For 14 films that contain oxygen, we calculated the minimum direct gap, surface energy and ionisation energy. The calculations used PBE and were carried out in Quantum ESPRESSO 7.5.

| crystal | crystal structure | film | minimum direct gap (eV) | surface energy (J/m²) | ionisation energy (eV) |
|---|---|---|---|---|---|
| ZrHfO4(110) | I4_1/a | 5.4 Å | 2.913 | 1.566 | 5.466 |
| WO3(100) | P4/ncc | 8.0 Å | 1.901 | 0.746 | 8.549 |
| CaMoO4(001) | I4_1/a | 8.7 Å | 3.328 | 0.380 | 7.503 |
| Ga2O3(100) | C2/m | 18.2 Å | 2.053 | 0.474 | 7.035 |
| LaSO(110) | Cmce | 8.2 Å | 2.040 | 0.821 | 3.786 |
| La2SO2(11-20) | P-3m1 | 6.1 Å | 2.309 | 0.886 | 3.998 |
| MgZrO3(11-20) | R3c | 5.3 Å | 4.239 | 0.970 | 6.269 |
| ZrTiO4(001) | P2_1 | 10.3 Å | 2.701 | 2.108 | 4.306 |
| Y2O3(0001) | R-3c | 12.7 Å | 2.297 | 1.358 | 3.429 |
| MgO(10-10) | P6_3/mmc | 9.1 Å | 3.050 | 1.071 | 5.298 |
| SrMoGeO6(11-20) | P312 | 10.3 Å | 2.218 | 0.562 | 7.094 |
| SnO2(100) | I4/m | 16.2 Å | 1.055 | 0.771 | 7.140 |
| YClO(100) | P4/nmm | 5.9 Å | 3.495 | 0.767 | 6.680 |
| Ba2CaMoO6(110) | Fm-3m | 12.0 Å | 2.217 | 0.819 | 4.930 |

The ionisation energy spans a range from 3.429 eV for Y2O3(0001) to 8.549 eV for WO3(100). Look down the table, and a pattern appears. A higher surface energy generally goes with a lower ionisation energy. ZrHfO4(110) and LaSO(110) go against this tendency. ZrHfO4(110) has the higher surface energy, 1.566 J/m² against 0.821 J/m². Yet its ionisation energy is higher, 5.466 eV against 3.786 eV. One more pair runs against the pattern, MgZrO3(11-20) and Ba2CaMoO6(110). Of the two, MgZrO3(11-20) has the higher surface energy, 0.970 J/m² against 0.819 J/m². Its ionisation energy is still higher, at 6.269 eV compared with 4.930 eV for Ba2CaMoO6(110).